# Calculated effective electron mass, lattice thermal conductivity at 300 K, electronic permittivity and formation energy for crystals of three elements

For 11 crystals of three elements, the effective electron mass, lattice thermal conductivity at 300 K, electronic permittivity and formation energy were calculated at the PBEsol level in VASP 6.6.1. The results are tabulated below.

| crystal | electron mass (mₑ) | lattice thermal conductivity at 300 K (W/(m K)) | electronic relative permittivity | formation energy (eV/atom) |
|---|---|---|---|---|
| LiMgSb (P6_3mc) | 0.3 | 3 | 10.9 | −0.499 |
| Al4AsP3 (P-4m2) | 0.3 | 43 | 8.6 | −0.534 |
| NaLi2As (Heusler) | 0.3 | 5 | 7.9 | −0.596 |
| Al2InN3 (P-3m1) | 0.4 | 14 | 6.6 | −0.763 |
| Al2GaN3 (Immm) | 0.4 | 25 | 5.9 | −0.981 |
| Zn2BeS3 (R3m) | 0.2 | 22 | 5.8 | −0.867 |
| ZnBeS2 (I-42d) | 0.4 | 22 | 5.8 | −0.947 |
| MgCd2S3 (I-4m2) | 0.2 | 9 | 5.4 | −0.884 |
| GaInO3 (R32) | 0.2 | 9 | 4.8 | −1.770 |
| CdSb2O6 (P-31m) | 0.2 | 8 | 4.3 | −1.473 |
| CdAl2O4 (spinel) | 0.3 | 12 | 3.7 | −2.541 |

The highest electronic permittivity in the table belonged to LiMgSb, at 10.9, and the lowest to CdAl2O4, at 3.7. In most cases, the crystals with the higher formation energy also showed the higher electronic permittivity. MgCd2S3 and Al2GaN3 went against this trend. MgCd2S3 had the higher formation energy of the two (−0.884 eV/atom against −0.981 eV/atom), yet its electronic permittivity was lower: 5.4 against 5.9. A mean electronic permittivity of 4.3 was found for the 3 crystals that contain oxygen, compared with 7.1 for the remainder.